# Volume per atom, minimum direct gap and maximum zone-centre phonon frequency without LO shift of crystals of three elements

Using the unnamed code at the PBEsol level, we have calculated the volume per atom, minimum direct gap and maximum zone-centre phonon frequency without LO shift of 12 crystals of three elements, and the table below sets them side by side.

| crystal | volume per atom (Å³) | minimum direct gap (eV) | max. phonon at Γ, no LO shift (cm⁻¹) |
|---|---|---|---|
| GaInN2 (Cm) | 13.32 | 0.5 | 666 |
| Al2CoO4 (spinel) | 9.43 | 0.9 | 752 |
| Cu2ICl (P3m1) | 22.43 | 0.4 | 239 |
| NaNbS3 (R3c) | 21.00 | 0.8 | 459 |
| W3MoO12 (P4) | 13.51 | 0.7 | 1050 |
| YAlO3 (R32) | 11.31 | 4.3 | 695 |
| LuTaO4 (C2/c) | 11.70 | 4.1 | 808 |
| In2CdO4 (spinel) | 13.87 | 1.0 | 581 |
| CdPbSe2 (P3m1) | 32.75 | 1.5 | 179 |
| Al6PN5 (P31m) | 11.72 | 3.1 | 715 |
| Na3VO4 (I-42m) | 14.80 | 4.1 | 822 |
| NbGaF6 (R-3) | 22.31 | 3.3 | 657 |

In the table, CdPbSe2 has the largest volume per atom and Al2CoO4 the smallest, with values of 32.75 Å³ and 9.43 Å³ respectively. We can see a general tendency here: where the maximum zone-centre phonon frequency without LO shift is higher, the volume per atom is mostly smaller. Looking closely, W3MoO12 and YAlO3 do not fit the pattern. The maximum zone-centre phonon frequency without LO shift is 1050 cm⁻¹ for W3MoO12 and 695 cm⁻¹ for YAlO3, while the volume per atom is 13.51 Å³ for W3MoO12 and 11.31 Å³ for YAlO3, so the volume per atom of W3MoO12 is larger.